In this example we consider 12 crystals of four elements. For each of them the minimum direct gap and effective electron mass were calculated at the PBE level using CP2K, and the results are collected in the following table.

| crystal | minimum direct gap (eV) | electron mass (mₑ) |
|---|---|---|
| Zr2HfTi2O10 (R-3m) | 1.9 | 1.54 |
| Ti2SnPb3O9 (Cm) | 2.1 | 0.86 |
| CaLa2SnO6 (P2_1/c) | 3.9 | 0.53 |
| LuYSe2F2 (R-3m) | 2.7 | 0.51 |
| LuAlSi2O7 (C2/m) | 5.0 | 0.47 |
| ZrSi2Ge3N8 (Pm) | 2.2 | 0.36 |
| Na3SrYSe4 (P-43m) | 2.5 | 0.35 |
| MgZnGe2O6 (R3) | 1.8 | 0.25 |
| Al3In2BN6 (P3m1) | 0.3 | 0.20 |
| YAlIn2N4 (I-42m) | 1.4 | 0.19 |
| AlGaInN3 (Cm) | 1.1 | 0.15 |
| Pb3TeSeS (P3m1) | 0.4 | 0.12 |

Broadly speaking, the minimum direct gap increases with the effective electron mass in this set, so that a larger effective electron mass generally means a larger minimum direct gap. Not every crystal fits this picture. For Zr2HfTi2O10 the effective electron mass is 1.54 mₑ, which is larger than the 0.47 mₑ of LuAlSi2O7, but for LuAlSi2O7 the minimum direct gap is 5.0 eV, and that of Zr2HfTi2O10, 1.9 eV, is smaller. One more exception can be observed. Here Ti2SnPb3O9 shows a larger effective electron mass than LuYSe2F2, with 0.86 mₑ against 0.51 mₑ, while the minimum direct gap of Ti2SnPb3O9 (2.1 eV) is smaller than that of LuYSe2F2 (2.7 eV). Among these crystals, the effective electron mass is largest for Zr2HfTi2O10 and smallest for Pb3TeSeS, with values of 1.54 mₑ and 0.12 mₑ respectively. It is useful to divide the table into two groups. For the 5 crystals that contain oxygen, the mean effective electron mass is 0.73 mₑ. For the other crystals it is 0.27 mₑ.